What follows is a table of 12 crystals of space group Pm together with their shear modulus and maximum zone-centre phonon frequency without LO shift. The values are not measured but calculated, using MACE-MPA-0 as implemented in MACE.

| crystal | shear modulus (GPa) | max. phonon at Γ, no LO shift (cm⁻¹) |
|---|---|---|
| Hf2Ta3NbC6 | 219.16 | 662 |
| Fe3CoB4 | 157.85 | 715 |
| Zr4Ti3TaSi8 | 98.37 | 390 |
| ZrTa2CN2 | 93.93 | 544 |
| PdPtIr2Si4 | 83.92 | 391 |
| CoPtSiGe | 73.82 | 360 |
| HfW3Si3Ge | 67.23 | 408 |
| Zn2Al2GaInO8 | 63.26 | 645 |
| NiCu2Sn | 43.82 | 209 |
| Ga4Sb2AsP | 29.63 | 328 |
| Al2In2SbP3 | 27.80 | 363 |
| Mg3Zn5Se8 | 21.15 | 290 |

Of the crystals listed, Hf2Ta3NbC6 has the highest shear modulus, 219.16 GPa, and Mg3Zn5Se8 the lowest, at 21.15 GPa. A tendency can be seen between the two properties, in that a higher shear modulus usually comes with a higher maximum zone-centre phonon frequency without LO shift. A departure from this tendency is seen for Zr4Ti3TaSi8 and Zn2Al2GaInO8. Of the two, Zr4Ti3TaSi8 has the higher shear modulus, 98.37 GPa compared with 63.26 GPa, whereas its maximum zone-centre phonon frequency without LO shift, 390 cm⁻¹, is lower than the 645 cm⁻¹ of Zn2Al2GaInO8. A mean shear modulus of 137.15 GPa is found for the 3 crystals that contain tantalum, and of 63.16 GPa for the rest.